### Films that contain copper, calculated work function and maximum atomic spin moment

Using GPAW with PBEsol, we computed the work function and maximum atomic spin moment of 12 films that contain copper. The table gives the values.

```
crystal         crystal structure                     film  work function (eV)  max. spin moment of an atom (μB)
CoCu(100)                  P4/nmm                    3.6 Å               4.887                               1.8
CoNi2Cu(110)                 Pmm2                    8.0 Å               5.154                               1.8
FeCu(110)                  P4/mmm                    8.7 Å               4.568                               2.8
NiCu(10-10)                  R-3m                    3.6 Å               4.954                               0.6
CoNiCu(100)                  C2/m                   12.2 Å               5.338                               1.7
ZrHfCu(001)                     –  11 Å, Hf at the surface               4.097                               0.4
Fe3Co5Cu2(010)                  –  10 Å, Cu at the surface               4.896                               2.6
Ni2Cu3(001)                  C2/m                    5.3 Å               4.784                               0.4
Ni2Cu(100)                 I4/mmm                    3.7 Å               4.599                               0.8
Co3CuPd2(100)                   –   8 Å, Cu at the surface               4.520                               2.0
Al2CoCu(110)                    –  10 Å, Al at the surface               4.803                               0.5
MnCu2Sn(100)                 Ama2                    4.3 Å               4.448                               3.6
```

At the top of the range for work function was CoNiCu(100) with 5.338 eV. At the bottom was ZrHfCu(001) with 4.097 eV. The maximum atomic spin moment did not follow the work function in any clear way here. We split the table into the 5 crystals that contain nickel and the rest. Their mean work functions were 4.966 eV and 4.603 eV.